### Net spin moment per atom and band gap of selected crystals that contain rubidium

For 9 crystals that contain rubidium, the net spin moment per atom and band gap given below were computed with the unnamed code at the r2SCAN level. The mean atomic mass is not a computed quantity but follows directly from the chemical formula.

```
crystal                    mean atomic mass (u)  net moment per atom (μB)  band gap (eV)
RbMnF3 (cubic perovskite)                    39                     0.000          3.721
CsRbNi2Cl6 (P-6m2)                           55                     0.400          2.308
RbK2Mn2F7 (I4/mmm)                           34                     0.833          2.257
RbFeBr4 (P4/mmm)                             77                     0.000          0.881
CsRbCuBr4 (I-4m2)                            86                     0.143          0.786
RbKCuBr4 (I-4m2)                             73                     0.143          0.742
Rb3CeF6 (Fm-3m)                              51                     0.100          0.697
RbCeSeO (Pmm2)                               80                     0.250          0.507
Rb2OsBr6 (Fm-3m)                             93                     0.222          0.000
```

The present results reveal no clear association between net spin moment per atom and band gap.